**Table of effective hole mass, band gap and formation energy for crystals that contain boron**

The effective hole mass, band gap and formation energy shown here for 10 crystals that contain boron come from rev-vdW-DF2 calculations run in Quantum ESPRESSO.

| crystal | hole mass (mₑ) | band gap (eV) | formation energy (eV/atom) |
|---|---|---|---|
| BSbN2 (Amm2) | 1.611 | 0.999 | −0.27 |
| B5SbN6 (Cm) | 1.262 | 2.778 | −0.94 |
| GaBN2 (P-62m) | 1.177 | 2.353 | −0.59 |
| AlB5N6 (Cm) | 0.984 | 2.633 | −1.16 |
| B4PN3 (Imm2) | 0.778 | 1.381 | −0.73 |
| GaBP2 (P-6m2) | 0.645 | 0.836 | 0.47 |
| AlB3SbN3 (Imm2) | 0.516 | 0.735 | −0.44 |
| AlGa2BN4 (P-6m2) | 0.496 | 1.482 | −0.17 |
| B6AsN5 (P-6m2) | 0.424 | 0.298 | −0.16 |
| B2SeC (R3m) | 0.369 | 0.604 | 0.19 |

Crystals with a larger effective hole mass tend to have a larger band gap as well. Not every pair fits. The effective hole mass of BSbN2 is larger than that of AlB5N6 (1.611 mₑ against 0.984 mₑ), and still the band gap of BSbN2 is smaller (0.999 eV against 2.633 eV). BSbN2 comes out on top for effective hole mass with 1.611 mₑ, while B2SeC sits at the bottom with 0.369 mₑ.